We calculated the density, formation energy and volume per atom of 10 crystals of space group Imm2 with WC in GPAW. The results are collected in the table below.

```
crystal     density (g/cm³)  formation energy (eV/atom)  volume per atom (Å³)
SiC                   2.946                       0.208                11.300
SiGe                  3.689                       0.123                22.667
SiSn                  4.309                       0.199                28.284
GaIn2Sb2P             5.419                      -0.086                29.306
GaIn2As3              5.505                      -0.228                26.347
GaIn2Sb2As            5.632                      -0.101                30.359
GaIn2Sb3              5.681                      -0.091                32.378
GaIn2BiSb2            6.213                      -0.028                33.492
ZnCdHgSe3             6.451                      -0.469                26.397
ZnCdHgTe3             6.590                      -0.301                31.966
```

The largest volume per atom in the table belongs to GaIn2BiSb2 (33.492 Å³), and the smallest to SiC (11.300 Å³). As a rule of thumb for this table, the larger the volume per atom, the higher the density. Not every pair of crystals follows it. GaIn2Sb2As and ZnCdHgSe3 do not follow this tendency. GaIn2Sb2As has the larger volume per atom (30.359 Å³ against 26.397 Å³), but its density is lower (5.632 g/cm³ against 6.451 g/cm³). The rule used here is simple. Density equals mean atomic mass over volume per atom. If the mass is given in u and the volume in Å³, the factor 1.6605 converts the result to g/cm³. Averaged over the 3 crystals that contain silicon, the volume per atom is 20.750 Å³. Averaged over the rest, it is 30.035 Å³.